**Maximum atomic spin moments across crystals of space group Amm2**

The table lists the maximum atomic spin moments of 19 crystals of space group Amm2, calculated with r2SCAN in VASP. The calculations start from structures already relaxed with PBE+U. The mean atomic mass does not come from the calculations. It follows from the formula.

\begin{tabular}{lrr}
\hline
crystal & mean atomic mass (u) & max. spin moment of an atom (μB) \\
\hline
K3Li2VF9 & 24 & 1.57 \\
V8Cr2O15F5 & 28 & 2.87 \\
SrV6O16 & 28 & 0.00 \\
V7MnO12F4 & 28 & 4.36 \\
Na4FeCu3F12 & 28 & 4.23 \\
V3MnO6F2 & 28 & 3.95 \\
Cr2O3F & 28 & 2.70 \\
CaNb5VO16 & 35 & 0.00 \\
MgCo2SnO6 & 36 & 2.85 \\
RbCoF4 & 37 & 3.23 \\
CaNi2SnO6 & 37 & 0.99 \\
ZnNi7O8 & 38 & 1.66 \\
Sr6V3MnO14 & 40 & 3.65 \\
Sr3VMnO7 & 40 & 3.36 \\
Rb4MnCu3F12 & 41 & 4.43 \\
Sr3LaCr2O8 & 45 & 2.68 \\
CsCo4Ag3F12 & 46 & 2.74 \\
SrTa4V2O16 & 51 & 0.00 \\
SrLa3Ni2O8 & 54 & 1.47 \\
\hline
\end{tabular}

Compare V7MnO12F4 and Rb4MnCu3F12: similar maximum atomic spin moments (4.36 μB, 4.43 μB), clearly different mean atomic masses (28 u, 41 u). Across these crystals, the mean atomic mass does not follow the maximum atomic spin moment in any clear way. The mean maximum atomic spin moment is 3.95 μB for the 5 crystals that contain manganese and 1.93 μB for all others.

We cannot tell from such calculations whether each of these crystals can be made, and some exist only on paper.